The following table reports calculated maximum gap near the Fermi level and maximum atomic spin moment for 10 point defects in crystals that contain sulfur, obtained with LDA in CP2K. The geometries underlying these results were relaxed with r2SCAN+D3(BJ) in a preceding step.

| crystal | crystal structure | defect | max. gap near the Fermi level (eV) | max. spin moment of an atom (μB) |
|---|---|---|---|---|
| TiSnSe2S2 | P3m1 | Se vacancy (next to 3 Ti), cell of 23 atoms | 0.3 | 0.667 |
| Sn2SeS3 | Cm | 8.33% As | 0.4 | 0.407 |
| Sb2S3 | Pnma | Ge-doped, cell of 40 atoms | 0.6 | 0.336 |
| GaS | R-3m | Ge-doped, cell of 28 atoms | 0.7 | 0.182 |
| Al4Se3S | P3m1 | Cd-doped, cell of 32 atoms | 0.8 | 0.167 |
| As2S3 | P2_1/c | Sb-doped, cell of 40 atoms | 0.9 | 0.678 |
| BiSI | Pnma | Te-doped, cell of 24 atoms | 1.0 | 0.749 |
| Cu2SO4 | Fddd | S-on-Cu antisite, cell of 28 atoms | 1.1 | 0.339 |
| GeS2 | Ibam | Bi-doped, cell of 36 atoms | 1.2 | 0.221 |
| SiS2 | P2_1/c | 12.5% In | 2.5 | 0.330 |

Within this set, the maximum gap near the Fermi level and the maximum atomic spin moment show no clear relation to each other.